**Films with (110) faces: minimum direct gap, electron affinity and ionisation energy**

GPAW calculations with HSE06@PBE gave the minimum direct gap, electron affinity and ionisation energy of the 8 films with (110) faces in the table. Before the property calculations, each structure was relaxed with PBEsol.

\begin{tabular}{lrrrrr}
\hline
crystal & crystal structure & film & minimum direct gap (eV) & electron affinity (eV) & ionisation energy (eV) \\
\hline
NaSi2N3(110) & Cmc2\_1 & 9.5 Å & 4.5 & 1.1 & 5.37 \\
NaCl(110) & rock salt & 7.9 Å & 5.6 & 1.7 & 7.34 \\
AlN(110) & – & 11 Å, Al at the surface & 4.0 & 2.7 & 6.53 \\
SiC(110) & zinc blende & 15.4 Å, H-capped & 2.6 & 3.1 & 5.67 \\
SiGe(110) & zinc blende & 21.5 Å, H-capped & 1.4 & 3.4 & 4.79 \\
In2SbP(110) & – & 8 Å, Sb at the surface & 1.2 & 3.5 & 4.52 \\
GaAlP2(110) & Pmc2\_1 & 10.0 Å & 2.4 & 3.6 & 5.93 \\
InP(110) & – & 8 Å, P at the surface & 1.9 & 3.7 & 5.61 \\
\hline
\end{tabular}

Sorting by minimum direct gap roughly reverses the order by electron affinity, with smaller electron affinities mostly among crystals of larger minimum direct gap. An exception: GaAlP2(110) has a larger minimum direct gap than SiGe(110) (2.4 eV against 1.4 eV), yet its electron affinity is larger (3.6 eV against 3.4 eV). If the table is split, the 3 crystals that contain phosphorus come to a mean minimum direct gap of 1.8 eV, the rest to 3.6 eV.